Please find below the change in volume per atom, maximum gap near the Fermi level and distance to the site's neighbours of 16 tin-doped crystals that contain arsenic, which I calculated with r2SCAN in the unnamed plane-wave code.

\begin{tabular}{lrrrrr}
\hline
crystal & crystal structure & defect & change in volume (\%) & max. gap near the Fermi level (eV) & mean distance to neighbours (Å) \\
\hline
In7As4P3 & R3 & Sn-doped, cell of 28 atoms & 1.64 & 0.22 & 2.745 \\
KNa2AsO4 & I-42m & Sn-doped, cell of 32 atoms & 3.35 & 3.77 & 1.953 \\
Al3Ga4As7 & R3m & Sn-doped, cell of 42 atoms & 1.73 & 1.12 & 2.662 \\
Al4SbAsP2 & Pm & Sn-doped, cell of 32 atoms & 1.52 & 0.55 & 2.603 \\
Al5Ga3AsP7 & R3m & Sn-doped, cell of 48 atoms & 1.07 & 1.56 & 2.541 \\
Al5SbAs3P & R3m & Sn-doped, cell of 40 atoms & 1.28 & 0.70 & 2.588 \\
Ga7SbAs3P3 & Imm2 & Sn-doped, cell of 28 atoms & 1.86 & 0.58 & 2.584 \\
Al3GaSb2AsP & Pm & Sn-doped, cell of 32 atoms & 0.03 & 0.68 & 2.636 \\
In6SbAsP4 & C222 & Sn-doped, cell of 24 atoms & 1.18 & 0.20 & 2.680 \\
AlGaInAs3 & Cm & Sn-doped, cell of 36 atoms & 1.92 & 0.80 & 2.653 \\
AlGaIn2Sb3As & Cm & Sn-doped, cell of 32 atoms & 1.02 & 0.33 & 2.795 \\
In6SbAs2P3 & P31m & Sn-doped, cell of 36 atoms & 0.90 & 0.24 & 2.664 \\
Ga2AgAsSe2 & I-4m2 & Sn-doped, cell of 30 atoms & 2.18 & 0.21 & 2.708 \\
Ga3InAs4 & Amm2 & Sn-doped, cell of 32 atoms & 1.10 & 0.37 & 2.612 \\
Al3Ga2As5 & R3m & Sn-doped, cell of 30 atoms & 2.46 & 1.10 & 2.654 \\
GaInAsP & C222 & Sn-doped, −2.4\% biaxial strain in the (110) plane, cell of 32 atoms & 1.63 & 0.64 & 2.597 \\
\hline
\end{tabular}

- The maximum gap near the Fermi level is largest for Sn-doped KNa2AsO4 and smallest for Sn-doped In6SbAsP4, at 3.77 eV and 0.20 eV.
- The maximum gap near the Fermi level and the distance to the site's neighbours tend to move in opposite directions: crystals with a larger maximum gap near the Fermi level mostly show a smaller distance to the site's neighbours.
- This does not hold for Sn-doped Al3Ga4As7 and Sn-doped Ga7SbAs3P3. The maximum gap near the Fermi level of Sn-doped Al3Ga4As7 is larger, at 1.12 eV against 0.58 eV, but its distance to the site's neighbours is larger, at 2.662 Å against 2.584 Å.